### Calculated work function and density of states near the Fermi level of films with (010) faces

The table lists 14 films with (010) faces with their work function and density of states near the Fermi level. All values come from r2SCAN+rVV10 calculations run in VASP 6.6.1. One point on the geometry. The structures come from an earlier relaxation with r2SCAN.

| crystal | crystal structure | film | work function (eV) | DOS within 0.2 eV of the Fermi level (states/eV per atom) |
|---|---|---|---|---|
| TaWSi(010) | Ima2 | 12.0 Å | 3.972 | 0.65 |
| ZrHfN2(010) | C2/m | 7.9 Å | 4.116 | 0.52 |
| TiNiGe2(010) | Pmn2_1 | 11.5 Å | 4.118 | 0.51 |
| Ti2SiGe(010) | C2/m | 9.1 Å | 4.215 | 0.82 |
| WMoSi3Ge(010) | Amm2 | 9.1 Å | 4.355 | 0.44 |
| MoSiGe(010) | Fdd2 | 11.0 Å | 4.381 | 0.56 |
| VWSi4(010) | Cmmm | 11.7 Å | 4.482 | 0.54 |
| NiGe(010) | Pnma | 6.9 Å | 4.729 | 0.47 |
| TiGe2(010) | Fddd | 10.7 Å | 4.739 | 0.46 |
| NbW(010) | Cmme | 6.8 Å | 4.845 | 0.93 |
| TiPtGe2(010) | Pmc2_1 | 12.9 Å | 4.888 | 0.57 |
| TaW(010) | Cmme | 11.5 Å | 5.031 | 0.78 |
| NiSi(010) | Pmmn | 9.8 Å | 5.052 | 0.34 |
| PdPtSi2(010) | P2_1/m | 3.6 Å | 5.088 | 0.61 |

In the table, NbW(010) has the highest density of states near the Fermi level. That value is 0.93 states/eV per atom. At the other end sits NiSi(010), with 0.34 states/eV per atom. For these crystals, the density of states near the Fermi level and the work function show no clear link. Group the crystals. The 3 that contain nickel have a mean density of states near the Fermi level of 0.44 states/eV per atom. The remaining ones have a mean of 0.63 states/eV per atom.